I ran PBEsol calculations in SIESTA for 10 crystals of space group Cm. The table gives their band gap, effective hole mass and effective electron mass. The geometries come from an earlier relaxation with PBE. That is not the method behind the values here. The mean atomic mass column comes straight from the formula, not from any calculation.

| crystal | band gap (eV) | mean atomic mass (u) | hole mass (mₑ) | electron mass (mₑ) |
|---|---|---|---|---|
| Al3BAs4 | 0.38 | 49 | 0.2 | 0.14 |
| Al2Ga4As3P3 | 1.01 | 54 | 0.2 | 0.09 |
| Ga2B3P2N3 | 1.02 | 28 | 0.4 | 0.39 |
| Al2GaInP4 | 1.21 | 45 | 0.3 | 0.23 |
| ZnSnBi2O6 | 1.65 | 70 | 1.2 | 0.53 |
| Lu4S5O | 1.68 | 88 | 0.5 | 0.45 |
| Cs3K9Zn2Se8 | 1.71 | 69 | 2.5 | 0.26 |
| SiC11 | 1.98 | 13 | 0.5 | 0.62 |
| RbLaZrHfO6 | 3.08 | 59 | 1.4 | 0.72 |
| Al3BN4 | 3.85 | 18 | 0.8 | 0.46 |

Crystals with a larger band gap mostly have a larger effective electron mass as well. It is a tendency, not a strict rule. Cs3K9Zn2Se8 is one case that doesn't fit. Its band gap of 1.71 eV is larger than the 1.65 eV of ZnSnBi2O6. Its effective electron mass of 0.26 mₑ is smaller than the 0.53 mₑ of ZnSnBi2O6. Al3BN4 comes out with the largest band gap, 3.85 eV. At the other end is Al3BAs4, with 0.38 eV.